## Computed mean nearest-neighbour distance, formation energy and density, crystals of four elements

For 10 crystals of four elements, mean nearest-neighbour distance, formation energy and density were calculated with PBEsol, using the unnamed plane-wave code. The results are collected below. Mean atomic masses are taken from the formulas, not from the calculations.

| crystal | structure | mean nearest-neighbour distance (Å) | formation energy (eV/atom) | density (g/cm³) | mean atomic mass (u) |
|---|---|---|---|---|---|
| MnFe2Pd8Pt | Pmm2 | 2.69 | −0.136 | 11.872 | 101 |
| ZrNb2Co7Mo3 | R3m | 2.48 | −0.160 | 9.646 | 75 |
| Zr3Hf2VN6 | C2 | 2.21 | −1.750 | 9.469 | 64 |
| ScTaPb2O6 | Fm-3m | 2.17 | −2.408 | 9.201 | 74 |
| CoNiSi2Ge2 | R3m | 2.31 | −0.367 | 6.436 | 53 |
| YSc2In2N5 | P-1 | 2.26 | −1.080 | 6.426 | 48 |
| La3ScTi2O9 | P4/mmm | 2.12 | −3.328 | 6.320 | 47 |
| LaZnPO | P4/nmm | 2.41 | −1.919 | 5.976 | 63 |
| Ti2MoSi4Ge2 | C222 | 2.54 | −0.564 | 5.875 | 50 |
| Sr2ZrTiO6 | P4mm | 2.09 | −3.272 | 5.226 | 41 |

A higher formation energy tends to come with a larger mean nearest-neighbour distance. Compare YSc2In2N5 and LaZnPO. With −1.080 eV/atom, the formation energy of YSc2In2N5 is higher than the −1.919 eV/atom of LaZnPO, yet its mean nearest-neighbour distance, 2.26 Å, is smaller than 2.41 Å. MnFe2Pd8Pt and La3ScTi2O9 mark the two ends of the range in formation energy, with −0.136 eV/atom and −3.328 eV/atom. The mean formation energy is −2.732 eV/atom among the 4 crystals that contain oxygen and −0.676 eV/atom among the others. Some of these crystals exist only on paper. Calculations like these cannot tell whether each of them can be made.